Crystals of space group Pmmm: density of states near the Fermi level and Fermi velocity

We look at 11 crystals of space group Pmmm. Their density of states near the Fermi level and Fermi velocity were calculated with SCAN. The code was VASP. Geometry: relaxed with PBEsol before the calculations shown here. The mean atomic mass does not depend on the method. It follows from the formula.

| crystal | mean atomic mass (u) | DOS within 0.2 eV of the Fermi level (states/eV per atom) | mean Fermi velocity (×10⁵ m/s) |
|---|---|---|---|
| PdPtTe2 | 139 | 0.17 | 5.514 |
| HfPtSi2 | 107 | 0.48 | 6.036 |
| AlCuAgPt | 98 | 0.34 | 7.555 |
| FePd3 | 94 | 0.59 | 4.726 |
| ScTaGa2 | 91 | 0.55 | 4.581 |
| ScNbGa2 | 69 | 0.54 | 4.480 |
| ScZrGa2 | 69 | 0.76 | 3.691 |
| CaCuTeO | 62 | 0.35 | 4.681 |
| ScVGa2 | 59 | 0.59 | 3.265 |
| FeNi3 | 58 | 0.69 | 4.072 |
| AlGaCu | 53 | 0.31 | 10.787 |

Sort the crystals by density of states near the Fermi level. The Fermi velocity then mostly falls along the list. So a higher density of states near the Fermi level tends to go with a lower Fermi velocity. FePd3 and ScNbGa2 are one exception. The density of states near the Fermi level of FePd3 is higher (0.59 states/eV per atom against 0.54 states/eV per atom). But its Fermi velocity is higher (4.726 ×10⁵ m/s against 4.480 ×10⁵ m/s).